**Summary of computed lattice parameter a and elastic constant C12 for crystals of space group P3m1 that contain carbon**

For 9 crystals of space group P3m1 that contain carbon, the lattice parameter a and elastic constant C12 were calculated with PET-OMAD-S using UPET. The results are given in the table below.

| crystal | a (Å) | C12 (GPa) |
|---|---|---|
| GePbC | 3.36 | 56.15 |
| Si7Ge4PbC4 | 3.24 | 43.84 |
| TaV2RuCN3 | 2.82 | 176.82 |
| Si2Ge3C | 3.69 | 51.56 |
| TiTaSi2C4 | 3.19 | 111.90 |
| ZrNb3Al2C2 | 3.14 | 76.31 |
| TaSi2Ge2C | 3.07 | 98.64 |
| GePb5C4 | 3.78 | 54.65 |
| SnPb2C | 3.57 | 30.47 |

On the whole, the elastic constant C12 and the lattice parameter a moved in opposite directions: crystals whose elastic constant C12 was higher mostly had a smaller lattice parameter a. An exception was GePb5C4, whose elastic constant C12 of 54.65 GPa exceeded the 43.84 GPa of Si7Ge4PbC4, while its lattice parameter a of 3.78 Å was larger than the 3.24 Å of Si7Ge4PbC4. The 3 crystals that contain tantalum had a mean elastic constant C12 of 129.12 GPa, compared with 52.16 GPa for the remainder. The elastic constant C12 ranged from 30.47 GPa for SnPb2C to 176.82 GPa for TaV2RuCN3.